Below are mean nearest-neighbour distance, band gap and density of states near the Fermi level for 7 crystals of space group I-4. They come from calculations with r2SCAN, carried out in VASP 6.6.1. The mean atomic mass is fixed by the formula and is not an output of the calculations.

```
crystal     mean nearest-neighbour distance (Å)  mean atomic mass (u)  band gap (eV)  DOS within 0.2 eV of the Fermi level (states/eV per atom)
Zn2SiSnBi4                               2.7386                 139.2           0.00                                                      0.041
Pb9C                                     2.7361                 187.7           0.00                                                      0.548
Ge5SnPb4                                 2.7037                 131.1           0.00                                                      0.103
ZnCu2PbSe4                               2.4529                  89.4           0.00                                                      0.265
V4Ge5Sn                                  2.4285                  68.6           0.00                                                      0.828
CuAgHgPbS4                               2.3871                  88.4           0.00                                                      0.164
BeCuSn2As4                               2.3753                  76.2           0.00                                                      0.372
```

There is a tendency for mean nearest-neighbour distance and mean atomic mass to go up together, with some exceptions. Compare Zn2SiSnBi4 and Pb9C: mean nearest-neighbour distance 2.7386 Å and 2.7361 Å, mean atomic mass 139.2 u and 187.7 u. Here the crystal with the larger mean nearest-neighbour distance has the lower mean atomic mass, against the trend.